This table lists the formation energy, volume per atom and density of 14 crystals of space group Cm that contain carbon, as calculated with PBE in VASP. No calculation is involved in the mean atomic mass, which is taken from the formula.

| crystal | formation energy (eV/atom) | volume per atom (Å³) | density (g/cm³) | mean atomic mass (u) |
|---|---|---|---|---|
| Si6Ge5C | 0.17 | 19.675 | 3.8 | 45.31 |
| Si8Ge3C3 | 0.43 | 16.591 | 3.4 | 34.19 |
| W4Si5C3 | 0.37 | 12.374 | 10.2 | 75.98 |
| Ti3Mo5CN7 | -0.79 | 10.016 | 7.6 | 45.84 |
| Si5Sn2C3 | 0.23 | 16.403 | 4.2 | 41.39 |
| Si4SnC | 0.38 | 20.002 | 3.4 | 40.51 |
| Si3Pb5C2 | 0.46 | 24.292 | 7.8 | 114.43 |
| ZrHfCN | -1.42 | 12.359 | 9.9 | 73.93 |
| Si4Ge2Sn3C3 | 0.46 | 18.634 | 4.8 | 54.15 |
| Si6GeSn2C3 | 0.36 | 17.706 | 4.0 | 42.88 |
| Zr4HfC2N3 | -1.48 | 12.423 | 8.1 | 60.94 |
| TaWCN | -0.59 | 10.789 | 15.0 | 97.70 |
| HfTaC2 | -0.86 | 11.806 | 13.5 | 95.87 |
| WMo6C7 | -0.19 | 10.437 | 9.6 | 60.26 |

Formation energy and volume per atom tend to rise together here: a larger volume per atom mostly comes with a higher formation energy. Against the tendency, Zr4HfC2N3 has a larger volume per atom than WMo6C7 (12.423 Å³ against 10.437 Å³) and still a formation energy that is lower, -1.48 eV/atom against -0.19 eV/atom. Volume per atom ranges from 10.016 Å³ for Ti3Mo5CN7 to 24.292 Å³ for Si3Pb5C2.